We calculated the mean nearest-neighbour distance and formation energy of 14 crystals of three elements with RPBE, using GPAW, and list them in the following table. Mean atomic masses follow directly from the formulas and are not calculation results.

| crystal | structure | mean nearest-neighbour distance (Å) | formation energy (eV/atom) | mean atomic mass (u) |
|---|---|---|---|---|
| Na2PdH4 | I4/mmm | 1.92 | -0.21 | 22.3 |
| Si5SnC6 | P31m | 1.93 | -0.04 | 27.6 |
| GaAlN2 | Pmn2_1 | 1.93 | -0.72 | 31.2 |
| TaSiC2 | P3m1 | 1.98 | -0.01 | 58.3 |
| NbVC2 | P4/mmm | 2.18 | -0.49 | 42.0 |
| ZrTa2C3 | I4/mmm | 2.25 | -0.76 | 81.5 |
| HfTa3C4 | Pm-3m | 2.27 | -0.74 | 96.2 |
| ScInN2 | R-3m | 2.30 | -0.60 | 46.9 |
| NaSbF4 | R-3m | 2.33 | -2.31 | 36.8 |
| Si6GeSn | R3m | 2.44 | 0.08 | 45.0 |
| ScIrSi3 | I4mm | 2.47 | -0.59 | 64.3 |
| PdRuGe2 | Pmn2_1 | 2.51 | -0.35 | 88.2 |
| Zr3Te2S | R32 | 2.83 | -0.99 | 93.5 |
| AgPd2Sn | F-43m | 2.85 | -0.24 | 109.9 |

AgPd2Sn has the largest mean nearest-neighbour distance (2.85 Å) and Na2PdH4 the smallest mean nearest-neighbour distance (1.92 Å). The mean nearest-neighbour distance is usually larger where the mean atomic mass is higher. Compared with NaSbF4, TaSiC2 has a higher mean atomic mass (58.3 u versus 36.8 u) and yet a smaller mean nearest-neighbour distance (1.98 Å versus 2.33 Å).